### Volume per atom, formation energy and lattice parameter c computed for a set of crystals of space group P4bm that contain oxygen

The table lists the volume per atom, formation energy and lattice parameter c of 6 crystals of space group P4bm that contain oxygen, calculated with SevenNet-l3i5 in SevenNet. The mean atomic mass required no calculation. It was determined from the formula of each crystal.

| crystal | volume per atom (Å³) | mean atomic mass (u) | formation energy (eV/atom) | c (Å) |
|---|---|---|---|---|
| Sr2TiSi2O8 | 14.167 | 31.33 | −3.00 | 5.089 |
| Sr2Si2GeO8 | 13.617 | 33.23 | −2.64 | 5.176 |
| Sr2ZrSi2O8 | 14.891 | 34.66 | −3.00 | 5.069 |
| Sr2HfSi2O8 | 14.684 | 41.38 | −3.06 | 5.056 |
| SrLaCuBO5 | 12.770 | 42.32 | −2.48 | 7.525 |
| BaLaCuBO5 | 13.368 | 47.84 | −2.48 | 7.676 |

The calculated lattice parameter c was largest for BaLaCuBO5 (7.676 Å) and smallest for Sr2HfSi2O8 (5.056 Å). As a tendency, the formation energy was higher for crystals with a larger lattice parameter c. For Sr2TiSi2O8 5.089 Å, Sr2ZrSi2O8 5.069 Å, Sr2HfSi2O8 5.056 Å, in which one element moved down its group, the lattice parameter c went down at every step. The calculations did not settle whether every crystal listed can be made. Some are known only on paper.